### How point defects in crystals that contain germanium compare in density of states near the Fermi level and defect formation energy

For 7 point defects in crystals that contain germanium, we calculate the density of states near the Fermi level and defect formation energy with r2SCAN, running the calculations in GPAW 26.7.0, and collect the results in the table below.

```
crystal   crystal structure                                                defect  DOS within 0.4 eV of the Fermi level (states/eV per atom)  defect formation energy (eV)
W2Si3Ge                P2/m                   Si-on-Ge antisite, cell of 24 atoms                                                       0.12                        -0.674
SiGe                   P3m1    Si-on-Ge antisite (next to 4 Ge), cell of 54 atoms                                                       0.01                        -0.023
SrAg2Ge2             I4/mmm                   Ag-on-Sr antisite, cell of 25 atoms                                                       0.34                         3.720
Si3Ge2C                Imm2                           C vacancy, cell of 29 atoms                                                       0.13                         1.174
Li2AuGe               F-43m  Li vacancy (next to 4 Ge and 4 Li), cell of 31 atoms                                                       0.26                         0.970
Si2GeSn                P3m1                          Sn vacancy, cell of 35 atoms                                                       0.18                         2.984
SiGe2C                P-4m2                    Si-on-C antisite, cell of 32 atoms                                                       0.04                        -1.604
```

- The defect formation energy ranges from -1.604 eV for the Si-on-C antisite in SiGe2C up to 3.720 eV for the Ag-on-Sr antisite in SrAg2Ge2.
- Crystals with a higher defect formation energy mostly have a higher density of states near the Fermi level as well.
- Compare the Si-on-Ge antisite in SiGe with the Si-on-Ge antisite in W2Si3Ge. The defect formation energy is higher for the Si-on-Ge antisite in SiGe, -0.023 eV against -0.674 eV, and still the density of states near the Fermi level of the Si-on-Ge antisite in SiGe is lower: 0.01 states/eV per atom against 0.12 states/eV per atom.

These are neutral defects, with energies given for atoms exchanged with the pure elements.